## Films that contain magnesium compared by surface energy, work function and mean nearest-neighbour distance

Collected below are 11 films that contain magnesium and their surface energy, work function and mean nearest-neighbour distance, each value the result of a PBEsol calculation in VASP 6.6.1.

| crystal | crystal structure | film | surface energy (J/m²) | work function (eV) | mean nearest-neighbour distance (Å) |
|---|---|---|---|---|---|
| Mg2Pb(10-10) | CdI2 type | 5.9 Å | 0.6 | 3.524 | 2.974 |
| Mg4Sb2O(001) | I4/mmm | 7.2 Å | 0.5 | 4.198 | 2.419 |
| Mg2Sn(110) | antifluorite | 11.9 Å | 0.7 | 3.904 | 2.887 |
| MgCd3S4(010) | P2_1/m | 5.7 Å | 0.9 | 4.795 | 2.601 |
| LiMgSn(110) | half-Heusler | 11.2 Å | 0.4 | 4.117 | 2.799 |
| MgFeCuMo(110) | P4mm | 3.7 Å | 1.6 | 4.154 | 2.480 |
| MgSc(110) | CsCl type | 7.6 Å | 1.2 | 3.875 | 3.032 |
| MgZnO2(100) | Pmmn | 4.5 Å | 2.1 | 4.406 | 2.067 |
| MgCdAg2(110) | Heusler | 9.3 Å | 0.9 | 4.285 | 2.835 |
| MgAl2Cu(001) | Cmcm | 14.1 Å | 1.6 | 4.308 | 2.527 |
| Mg2Ag(001) | I4/mmm | 20.2 Å | 0.8 | 3.322 | 2.817 |

MgCd3S4(010) tops the list for work function with 4.795 eV, while Mg2Ag(001) comes last with 3.322 eV. As a rule, the work function falls as the mean nearest-neighbour distance rises in this table. Not every pair fits. With a mean nearest-neighbour distance of 2.601 Å, MgCd3S4(010) is ahead of Mg4Sb2O(001) at 2.419 Å, but its work function of 4.795 eV is larger than the 4.198 eV of Mg4Sb2O(001). Also at odds with the tendency are Mg2Sn(110) and Mg2Ag(001). Of the two, Mg2Sn(110) has the larger mean nearest-neighbour distance, at 2.887 Å against 2.817 Å for Mg2Ag(001), and yet its work function of 3.904 eV is larger than the 3.322 eV of Mg2Ag(001). With a mean nearest-neighbour distance of 2.835 Å against 2.817 Å, MgCdAg2(110) and Mg2Ag(001) are close in that respect. Their work functions are not, at 4.285 eV and 3.322 eV.